### Calculated surface energy and maximum atomic spin moment of films with (110) faces

For 7 films with (110) faces we calculated the surface energy and maximum atomic spin moment with PBE, running VASP, and the results are summarised below.

| crystal | crystal structure | film | surface energy (J/m²) | max. spin moment of an atom (μB) |
|---|---|---|---|---|
| GaCo2Sn(110) | P4/mmm | 6.4 Å | 0.881 | 0.49 |
| CoRh(110) | P4/mmm | 5.6 Å | 2.367 | 1.84 |
| CrCo2Si(110) | Heusler | 8.0 Å | 2.193 | 2.71 |
| Ni2AuIr(110) | Pmmm | 4.3 Å | 1.552 | 0.72 |
| Fe2Co(110) | Cmme | 4.6 Å | 2.450 | 2.83 |
| FeNi3B2(110) | Fmm2 | 3.6 Å | 2.199 | 2.51 |
| AlFe(110) | CsCl type | 8.1 Å | 1.941 | 2.11 |

The surface energy ranges from 0.881 J/m² for GaCo2Sn(110) to 2.450 J/m² for Fe2Co(110). On the whole, the surface energy is higher where the maximum atomic spin moment is larger. Not every pair fits. CrCo2Si(110) has a maximum atomic spin moment of 2.71 μB and CoRh(110) one of 1.84 μB, yet the surface energy of CrCo2Si(110) (2.193 J/m²) is lower than that of CoRh(110) (2.367 J/m²).